### Calculated density, minimum direct gap and volume per atom of crystals of three elements

Each row gives the density, minimum direct gap and volume per atom of one of 8 crystals of three elements, as calculated with PBEsol in Quantum ESPRESSO.

```
crystal   structure  density (g/cm³)  minimum direct gap (eV)  volume per atom (Å³)
Na5Cl4F      I4/mmm              2.1                      4.3                 22.19
H4BrN         P-43m              2.6                      4.2                 10.38
Li5AgCl6      P-3m1              2.9                      3.4                 16.96
Zr3TiO8        C222              4.6                      3.0                 13.47
AlAgS2         R-3m              4.3                      2.2                 19.24
CdPbS2         R-3m              7.1                      1.1                 22.54
Sc2GeS4       I-4m2              3.5                      0.9                 19.89
Tl3SbBr6      Fm-3m              5.3                      0.6                 38.12
```

Of all entries, Na5Cl4F has the largest minimum direct gap, at 4.3 eV, and Tl3SbBr6 the smallest, at 0.6 eV. Where the density is higher, the minimum direct gap is mostly smaller. Zr3TiO8 goes against this: its density is higher than that of Sc2GeS4 (4.6 g/cm³ against 3.5 g/cm³), yet its minimum direct gap is larger (3.0 eV against 0.9 eV). Averaged over the 3 crystals that contain sulfur, the minimum direct gap is 1.4 eV. For the remaining crystals it is 3.1 eV.